Computed formation energy and mean nearest-neighbour distance in a set of crystals of space group Pmm2 that contain phosphorus

Listed here are 16 crystals of space group Pmm2 that contain phosphorus together with their formation energy and mean nearest-neighbour distance. The values were computed with PET-MAD-S 1.6 in UPET. Unlike the other columns, the mean atomic mass was not calculated but derived from the formula.

```
crystal,formation energy (eV/atom),mean atomic mass (u),mean nearest-neighbour distance (Å)
TaNbP2,-1.06,84,2.535
KYPt2P2,-0.99,97,2.598
Al5InP6,-0.67,36,2.382
Al3InP3N,-0.61,38,2.250
Ga4AsP3,-0.50,56,2.371
Ga2In2AsP3,-0.41,67,2.439
GaInAsP,-0.40,73,2.459
GaIn7As4P4,-0.38,81,2.530
In4As3P,-0.38,89,2.601
Al3InSb2AsP,-0.37,68,2.513
AlIn3SbP3,-0.36,73,2.500
AlInSbP,-0.32,74,2.526
GaIn5BiP5,-0.30,84,2.548
B4SbAsP2,-0.11,38,2.032
AlBSbP,0.02,48,2.197
InBSbP,0.13,70,2.214
```

The mean nearest-neighbour distance ranges from 2.032 Å for B4SbAsP2 to 2.601 Å for In4As3P. The data show that a higher mean atomic mass is usually found alongside a larger mean nearest-neighbour distance. Compared with AlBSbP, Al5InP6 has a larger mean nearest-neighbour distance, 2.382 Å against 2.197 Å. Its mean atomic mass, however, is lower: 36 u against 48 u.